The table lists the bulk modulus, elastic constant C44 and maximum zone-centre phonon frequency without LO shift of 10 crystals that contain nitrogen. All values were calculated with PET-OMAD-S in UPET.

| crystal | bulk modulus (GPa) | C44 (GPa) | max. phonon at Γ, no LO shift (cm⁻¹) |
|---|---|---|---|
| Al2InAs2N (I-4m2) | 86.9 | 41.10 | 438.3 |
| HfZnN2 (I4_1/amd) | 209.6 | 110.76 | 556.7 |
| YSc2AlN4 (R3m) | 195.8 | 121.78 | 672.9 |
| HfSn5N8 (F-43m) | 183.9 | 124.00 | 780.3 |
| GaB2PN2 (P3m1) | 202.9 | 124.78 | 956.0 |
| Y2Sc3N5 (I4/mmm) | 179.5 | 138.89 | 653.8 |
| Al2GaN3 (P-3m1) | 265.5 | 147.46 | 763.5 |
| Sc2GaN3 (I4/mmm) | 204.2 | 163.92 | 665.8 |
| ZrMoN2 (P3m1) | 281.4 | 180.13 | 733.0 |
| HfW2Mo3N6 (P-3m1) | 334.6 | 258.53 | 611.2 |

The bulk modulus tends to follow the elastic constant C44. When the elastic constant C44 is higher, the bulk modulus is mostly higher. Y2Sc3N5 and HfZnN2 go against this trend. Y2Sc3N5 has the higher elastic constant C44 of the two, 138.89 GPa against 110.76 GPa. Yet its bulk modulus is lower: 179.5 GPa against 209.6 GPa.